Table of density of states near the Fermi level, distance to the site's neighbours and change in volume per atom for point defects in crystals that contain germanium

The table lists density of states near the Fermi level, distance to the site's neighbours and change in volume per atom for 8 point defects in crystals that contain germanium, calculated with PBEsol in VASP.

```
crystal,crystal structure,defect,DOS within 0.4 eV of the Fermi level (states/eV per atom),mean distance to neighbours (Å),change in volume (%)
Si2Ge3Sn2C,Pm,12.5% Sb,0.1,2.349,0.356
Ni6SiGe,P4/mmm,16.7% Al,0.6,2.480,4.540
Si7Ge3Sn2,P3m1,"Bi-doped, cell of 36 atoms",0.2,2.652,0.622
PdIrGe,P4/nmm,"Co-doped, cell of 24 atoms",0.8,2.683,-1.773
Pt4Si3Ge,P2_1/m,12.5% Ag,0.3,2.741,1.453
TaWSi3Ge,Amm2,"Sn-doped, cell of 36 atoms",0.3,2.761,1.757
HfTiGe2,Amm2,25% Zr,0.5,2.961,0.255
Pd2Pt2Si3Ge,Pm,"16.7% Bi, −1.6% biaxial strain in the (001) plane",0.4,3.004,8.909
```

The largest change in volume per atom belongs to Pd2Pt2Si3Ge with 16.7% Bi (8.909 %), the smallest change in volume per atom to Co-doped PdIrGe (-1.773 %). Between change in volume per atom and distance to the site's neighbours the table shows no evident link.